Calculated density and volume per atom for 14 crystals of two elements are tabulated here. Method: MACE-MPA-0, program: MACE.

| crystal | structure | density (g/cm³) | volume per atom (Å³) |
|---|---|---|---|
| FeSi | P6/mmm | 5.298 | 13.153 |
| SrRh2 | cubic Laves | 8.302 | 19.565 |
| TiW | Cmme | 11.700 | 16.443 |
| IrW | CsCl type | 20.073 | 15.555 |
| Nb3N5 | Cmcm | 5.475 | 13.223 |
| Lu2Se3 | R-3c | 7.135 | 27.316 |
| TiH | P4_2/mmc | 4.077 | 9.952 |
| TiMo | P4/mmm | 7.484 | 15.954 |
| GeS2 | P4_12_12 | 3.002 | 25.217 |
| HfSe | NiAs type | 11.039 | 19.365 |
| TaGa3 | I4/mmm | 10.327 | 15.683 |
| MnW | R-3m | 13.724 | 14.445 |
| Nb3Co8 | C2/m | 8.950 | 12.653 |
| Ta2Se5 | Pmm2 | 6.791 | 26.435 |

Lu2Se3 has the largest volume per atom (27.316 Å³), TiH the smallest (9.952 Å³). This table shows no consistent relation between the volume per atom and the density. Density is the mean atomic mass divided by the volume per atom. With mass in u and volume in Å³, multiplying by 1.6605 gives g/cm³. The mean volume per atom is 24.372 Å³ among the 3 crystals that contain selenium and 15.622 Å³ among the rest.